# Densities of states near the Fermi level of crystals that contain selenium

The table lists the densities of states near the Fermi level of 6 crystals that contain selenium. The values were calculated with PBE+D3 in VASP. Structure relaxation was done earlier, with PBE+D3(BJ). The column for mean atomic mass is taken from the formula of each crystal. It is not a calculated result.

| crystal | structure | DOS within 0.2 eV of the Fermi level (states/eV per atom) | mean atomic mass (u) |
|---|---|---|---|
| NaGaSeS | P3m1 | 0.6 | 51 |
| Ga2Hg2TeSe3 | P3m1 | 0.5 | 113 |
| CuSe | Pmmn | 0.5 | 71 |
| Ga2Ag2TeSe3 | P3m1 | 0.5 | 90 |
| GaAgSeS | P3m1 | 0.4 | 72 |
| Na2Ga2TeSe3 | P3m1 | 0.2 | 69 |

The mean atomic mass does not follow the density of states near the Fermi level in any clear way here. Of the crystals in the table, NaGaSeS has the highest density of states near the Fermi level, at 0.6 states/eV per atom. Na2Ga2TeSe3 has the lowest, at 0.2 states/eV per atom.